## Crystals of three elements: mean nearest-neighbour distance, formation energy and density

The 11 crystals of three elements in the table below are compared by their mean nearest-neighbour distance, formation energy and density, which were computed with GPAW at the PBEsol level. It should be said that the mean atomic mass does not come from the calculations but simply from the formula of each crystal.

```
crystal,structure,mean atomic mass (u),mean nearest-neighbour distance (Å),formation energy (eV/atom),density (g/cm³)
Mn3Zn2Cd,Cmmm,68.00,2.6313,0.23,8.1
Si14GeSn,P-42m,36.53,2.3770,0.04,2.9
AgAu2Sn,R3m,155.13,2.8622,-0.06,13.8
Li2AgBi,F-43m,82.68,2.9153,-0.38,7.2
Sn3SeS2,P2/m,83.20,2.8852,-0.45,5.6
SiSeS,I2_12_12_1,46.37,2.1976,-0.53,3.3
ZnCd3S4,Cmmm,66.36,2.5389,-0.54,5.8
NbSiAs,P4/nmm,65.30,2.5955,-0.68,6.8
VFeP,half-Heusler,45.92,2.2945,-0.79,6.1
TaNb5N6,P-6,60.79,2.0724,-1.35,9.0
TiNb3N4,Pm-3m,47.83,2.1685,-1.38,7.8
```

In most cases, the crystals with a larger mean nearest-neighbour distance are also the ones whose formation energy is higher, so the two properties tend to rise together. Not all crystals fit this pattern, as the case of Li2AgBi and Mn3Zn2Cd shows: the mean nearest-neighbour distance of Li2AgBi is larger (2.9153 Å against 2.6313 Å), while its formation energy is lower (-0.38 eV/atom against 0.23 eV/atom). Likewise, when Sn3SeS2 is compared with Si14GeSn, the mean nearest-neighbour distance is larger for Sn3SeS2 (2.8852 Å rather than 2.3770 Å), and yet its formation energy is lower (-0.45 eV/atom rather than 0.04 eV/atom). The formation energy ranges from -1.38 eV/atom for TiNb3N4, which has the lowest formation energy, up to 0.23 eV/atom for Mn3Zn2Cd, which has the highest formation energy.